Crystals of space group R3m and their elastic constant C13, maximum zone-centre phonon frequency without LO shift and volume per atom

For 9 crystals of space group R3m, the elastic constant C13, maximum zone-centre phonon frequency without LO shift and volume per atom were calculated with MACE-MPA-0+D3(BJ), using MACE. The results are given in the following table.

```json
[
  {"crystal": "CaMgPBr", "C13 (GPa)": 25, "max. phonon at Γ, no LO shift (cm⁻¹)": 322.1, "volume per atom (Å³)": 23.829},
  {"crystal": "Ti2Pt2SiGe", "C13 (GPa)": 140, "max. phonon at Γ, no LO shift (cm⁻¹)": 301.2, "volume per atom (Å³)": 17.027},
  {"crystal": "Zn4TeSe3", "C13 (GPa)": 36, "max. phonon at Γ, no LO shift (cm⁻¹)": 236.6, "volume per atom (Å³)": 24.165},
  {"crystal": "MnZnPCl", "C13 (GPa)": 0, "max. phonon at Γ, no LO shift (cm⁻¹)": 351.8, "volume per atom (Å³)": 21.978},
  {"crystal": "Zn2Be3Cd2Se7", "C13 (GPa)": 41, "max. phonon at Γ, no LO shift (cm⁻¹)": 548.5, "volume per atom (Å³)": 21.680},
  {"crystal": "Al6GaP7", "C13 (GPa)": 58, "max. phonon at Γ, no LO shift (cm⁻¹)": 462.2, "volume per atom (Å³)": 20.156},
  {"crystal": "ScZnInO4", "C13 (GPa)": 84, "max. phonon at Γ, no LO shift (cm⁻¹)": 584.6, "volume per atom (Å³)": 12.831},
  {"crystal": "CuSiPS", "C13 (GPa)": 74, "max. phonon at Γ, no LO shift (cm⁻¹)": 469.2, "volume per atom (Å³)": 17.280},
  {"crystal": "CuSiSbS", "C13 (GPa)": 33, "max. phonon at Γ, no LO shift (cm⁻¹)": 448.0, "volume per atom (Å³)": 21.310}
]
```

Among these crystals, MnZnPCl had the lowest elastic constant C13 (0 GPa) and Ti2Pt2SiGe the highest (140 GPa). A tendency was apparent for the volume per atom to be smaller in crystals whose elastic constant C13 was higher. An exception to this tendency was Zn4TeSe3: its elastic constant C13 was higher than that of MnZnPCl (36 GPa against 0 GPa), yet its volume per atom was larger (24.165 Å³ against 21.978 Å³). The 3 crystals that contain silicon had a mean elastic constant C13 of 82 GPa, against 41 GPa for the others.